Here are 10 crystals of space group Immm. The lattice parameter b and mean nearest-neighbour distance in each row come from MEAM calculations run in LAMMPS 22 Jul 2025.

\begin{tabular}{lrr}
\hline
crystal & b (Å) & mean nearest-neighbour distance (Å) \\
\hline
VPt2 & 3.8448 & 2.700 \\
Co2Pd & 3.6836 & 2.573 \\
Cu4Pt & 3.5949 & 2.561 \\
Al2Ni & 3.2697 & 2.532 \\
Ni3Pd2 & 3.5701 & 2.529 \\
NiCu2 & 3.5867 & 2.524 \\
Co3Cu2 & 3.6004 & 2.488 \\
Co2Ni5 & 3.5362 & 2.486 \\
Fe3Ni2 & 3.7011 & 2.484 \\
FeCo4 & 3.6174 & 2.468 \\
\hline
\end{tabular}

The lattice parameter b ranges from 3.2697 Å for Al2Ni up to 3.8448 Å for VPt2. Between the lattice parameter b and the mean nearest-neighbour distance there is no clear pattern here.